Calculated values of the shear modulus, density and Poisson's ratio are presented for 18 crystals that contain molybdenum. The calculations were carried out with LAMMPS 22 Jul 2025 at the EAM level.

| crystal | shear modulus (GPa) | density (g/cm³) | Poisson's ratio |
|---|---|---|---|
| Pd7PtMo4 (C2) | 24.87 | 11.656 | 0.42 |
| Ni2Mo (P6_3/mmc) | 59.87 | 9.238 | 0.33 |
| CoMo (CsCl type) | 76.90 | 9.385 | 0.32 |
| TiPtMo2 (P4_2/mmc) | 78.58 | 11.029 | 0.33 |
| AlWMo2 (Imm2) | 85.03 | 10.315 | 0.31 |
| TiTaMo2 (Heusler) | 86.34 | 10.585 | 0.31 |
| TaMo (CsCl type) | 86.68 | 13.747 | 0.32 |
| NiMo3 (P2/m) | 91.85 | 9.621 | 0.29 |
| Ta3Mo5 (Im-3m) | 97.55 | 12.949 | 0.32 |
| TiMo3 (P2/m) | 97.86 | 8.669 | 0.29 |
| Ta3Mo5 (Pmmm) | 99.85 | 12.967 | 0.32 |
| CuPtMo6 (Pm-3) | 100.02 | 11.010 | 0.31 |
| TaMo3 (Fm-3m) | 108.48 | 12.093 | 0.32 |
| FeMo7 (Im-3m) | 116.15 | 9.938 | 0.29 |
| TaW3Mo2 (Amm2) | 128.08 | 15.883 | 0.30 |
| TaW6Mo (R-3m) | 140.49 | 17.831 | 0.29 |
| WMo (Cmme) | 140.84 | 14.721 | 0.29 |
| W5Mo3 (P2) | 145.62 | 15.831 | 0.29 |

In broad terms, the shear modulus tends to be lower where the Poisson's ratio is higher. TaMo3 and NiMo3 run counter to this tendency. The Poisson's ratio of TaMo3 (0.32) exceeds that of NiMo3 (0.29), whereas the shear modulus of TaMo3 (108.48 GPa) is higher than that of NiMo3 (91.85 GPa). The tendency is broken too by Ta3Mo5 (Im-3m) relative to AlWMo2: despite the higher Poisson's ratio of Ta3Mo5 (Im-3m) (0.32, against 0.31 for AlWMo2), the shear modulus of Ta3Mo5 (Im-3m) (97.55 GPa) is higher than that of AlWMo2 (85.03 GPa). The shear modulus is highest for W5Mo3, at 145.62 GPa, and lowest for Pd7PtMo4, at 24.87 GPa. Among the 5 crystals that contain tungsten, the mean shear modulus is 128.01 GPa. The remaining crystals have a mean of 86.54 GPa.